For 10 crystals that contain oxygen I calculated the band gaps with HSE06, running the calculations in VASP. The table lists the results. Before these calculations, the crystal structures were relaxed with r2SCAN. Note on the mean atomic mass: it is derived from the formula, not from the calculations.

```
crystal           structure  mean atomic mass (u)  band gap (eV)
MoPb3O8                Immm                  70.5            0.0
W3MoO12                P4mm                  52.5            1.1
K2BiSbO4                 C2                  59.1            2.7
Cs2O                   Pnma                  93.9            2.8
AlBiO3     cubic perovskite                  56.8            2.8
Nb2O5                  C2/m                  38.0            3.7
TiO2               P4_2/nmc                  26.6            4.1
LaYSc2O6              P-3m1                  41.4            4.9
Li8GeSnO8              Amm2                  20.8            5.1
LiGaSiO4               C2/m                  24.1            5.5
```

The mean atomic mass and the band gap tend to run against each other: where the mean atomic mass is higher, the band gap is mostly smaller. Cs2O has a higher mean atomic mass than W3MoO12 (93.9 u against 52.5 u), yet its band gap is larger (2.8 eV against 1.1 eV). In this table LiGaSiO4 reaches the largest band gap, 5.5 eV, while MoPb3O8 has the smallest band gap, 0.0 eV.